# Calculated surface energy and mean nearest-neighbour distance of films with (010) faces

The table gives surface energy and mean nearest-neighbour distance for 19 films with (010) faces, calculated with PET-OMat-S in UPET 0.3.1.

```
crystal          crystal structure    film  surface energy (J/m²)  mean nearest-neighbour distance (Å)
YS2(010)                      C2/m   8.5 Å                  0.653                                2.474
NbIrGe(010)                   Pnma   5.9 Å                  2.144                                2.529
Fe4Ni(010)                    Fmmm   3.9 Å                  2.364                                2.426
GaIn5As6(010)                   Cm  19.5 Å                  0.450                                2.602
MnCoP(010)                    Pnma   6.8 Å                  2.090                                2.254
SnPb2TeSe2(010)               Immm   6.5 Å                  0.483                                3.053
VCo2WSi2(010)               Pmc2_1  13.6 Å                  2.763                                2.339
Pb5TeS4(010)                  C2/m   4.3 Å                  0.164                                2.761
Ti3CrCN3(010)                   Cm   4.5 Å                  2.619                                1.964
IrBi2(010)                  P2_1/c  13.6 Å                  0.629                                2.716
Ta2Mo2AsP3(010)                 Cm   8.3 Å                  2.239                                2.457
HfTiSi2(010)                P2_1/m   5.5 Å                  1.807                                2.504
Al2CoPt2(010)                 Imm2   5.6 Å                  1.696                                2.468
MnCoSi(010)                   Pnma   7.2 Å                  2.436                                2.325
ZrSi(010)                     Pnma   9.5 Å                  1.769                                2.573
AlGa2In2P5(010)               Imm2   7.9 Å                  0.678                                2.408
Ge5Te4S(010)                    Cm   8.3 Å                  0.209                                2.672
TiSi(010)                     Pnma   5.5 Å                  1.855                                2.463
Al2GaInSb4(010)                 Cm   6.6 Å                  0.468                                2.709
```

A higher surface energy tends to go with a smaller mean nearest-neighbour distance, though not in every case. One exception: NbIrGe(010) has a higher surface energy than AlGa2In2P5(010), 2.144 J/m² against 0.678 J/m², but a larger mean nearest-neighbour distance, 2.529 Å against 2.408 Å. The same holds for Fe4Ni(010) compared with MnCoP(010). The surface energy of Fe4Ni(010), 2.364 J/m², is higher than the 2.090 J/m² of MnCoP(010), yet its mean nearest-neighbour distance, 2.426 Å, is larger than 2.254 Å.